Calculated maximum zone-centre phonon frequency without LO shift and band gap for crystals that contain fluorine

The values in this table were calculated, not taken from elsewhere: maximum zone-centre phonon frequency without LO shift and band gap for 13 crystals that contain fluorine, from LDA runs in SIESTA 5.4.2.

| crystal | structure | max. phonon at Γ, no LO shift (cm⁻¹) | band gap (eV) |
|---|---|---|---|
| Sr2AsF | P4/mmm | 257.3 | 0.00 |
| NiF2 | rutile | 515.0 | 0.73 |
| LiZnF3 | Pnma | 530.6 | 4.41 |
| TiSnF6 | Fm-3m | 641.0 | 2.68 |
| MgHfF6 | R-3 | 707.5 | 7.53 |
| PdF2 | rutile | 433.6 | 0.00 |
| MgF2 | rutile | 522.2 | 6.88 |
| Ge2OF5 | C2/m | 803.5 | 3.15 |
| CoF2 | rutile | 482.6 | 0.00 |
| WPF | P-6m2 | 393.9 | 0.00 |
| MgCdF4 | Cmmm | 507.7 | 4.02 |
| AgF | CsCl type | 184.1 | 0.00 |
| ZnTlF3 | cubic perovskite | 413.9 | 3.77 |

There was a general tendency for a higher maximum zone-centre phonon frequency without LO shift to go with a larger band gap. This did not hold for Ge2OF5 compared with MgF2. With a higher maximum zone-centre phonon frequency without LO shift of 803.5 cm⁻¹ against 522.2 cm⁻¹, Ge2OF5 still had a smaller band gap, 3.15 eV against 6.88 eV.

Similar maximum zone-centre phonon frequency without LO shift did not mean similar band gap here: NiF2 and MgF2 had 515.0 cm⁻¹ and 522.2 cm⁻¹, but 0.73 eV and 6.88 eV. I split the table into the 3 crystals that contain magnesium and the remainder. The mean band gap was 6.14 eV for the first group and 1.47 eV for the second.

Band gaps calculated with LDA are usually smaller than measured ones.